Computed elastic constant C44, elastic constant C11 and mean nearest-neighbour distance of elemental crystals

Each row of the table is one of 6 elemental crystals, and the columns give the elastic constant C44, elastic constant C11 and mean nearest-neighbour distance. All values come from calculations with PBE+D4, run in CP2K 2026.2.

```
crystal,C44 (GPa),C11 (GPa),mean nearest-neighbour distance (Å)
Te (P3_121),49.11,59,2.9360
Te (P3_221),50.50,56,2.9351
Se (P3_121),40.57,40,2.4632
Sr (bcc),10.28,12,4.1696
Na (bcc),6.37,9,3.6516
Ba (bcc),9.99,8,4.3385
```

Of all crystals in the table, Ba has the largest mean nearest-neighbour distance (4.3385 Å) and Se the smallest (2.4632 Å). There is a tendency, with some exceptions, for the mean nearest-neighbour distance to be smaller in crystals where the elastic constant C11 is higher. Compare Te (P3_121) with Se. Although Te (P3_121) has the higher elastic constant C11 (59 GPa, against 40 GPa for Se), its mean nearest-neighbour distance of 2.9360 Å is larger than the 2.4632 Å of Se.